What follows is a table of work function and mean nearest-neighbour distance for 14 films that contain palladium, computed with PBE in the unnamed plane-wave code.

```
crystal,crystal structure,film,work function (eV),mean nearest-neighbour distance (Å)
In4AuPdSn4(010),–,"12 Å, In at the surface",3.95,2.837
Pd2Rh(0001),–,"14 Å, Pd at the surface",5.08,2.730
InPd6Sn2Sb3(100),–,"8 Å, Sn at the surface",4.37,2.717
CuPd3Sn4(10-10),P-3m1,7.1 Å,4.11,2.656
NiPdSi2(010),Pmc2_1,17.8 Å,4.29,2.348
Co2PdPt(110),Pmmm,6.5 Å,5.05,2.587
Pd3Te4Se2(10-10),–,"11 Å, Se at the surface",5.21,2.630
PdPt5Si3(100),C2,12.3 Å,5.16,2.440
Ag3Pd(100),–,"10 Å, Pd at the surface",4.50,2.841
AgAuPdSn(11-20),–,"8 Å, Ag at the surface",4.76,2.759
NiPdSi(10-10),P-62m,15.9 Å,4.71,2.360
PdTe2(10-10),CdI2 type,7.1 Å,4.79,2.671
Ba2PdO3(100),Immm,5.8 Å,2.94,2.187
PdPtGe2(100),Pmn2_1,3.7 Å,4.83,2.549
```

There's no obvious connection between work function and mean nearest-neighbour distance in these numbers. The largest mean nearest-neighbour distance in the table belongs to Ag3Pd(100) at 2.841 Å, and the smallest to Ba2PdO3(100) at 2.187 Å.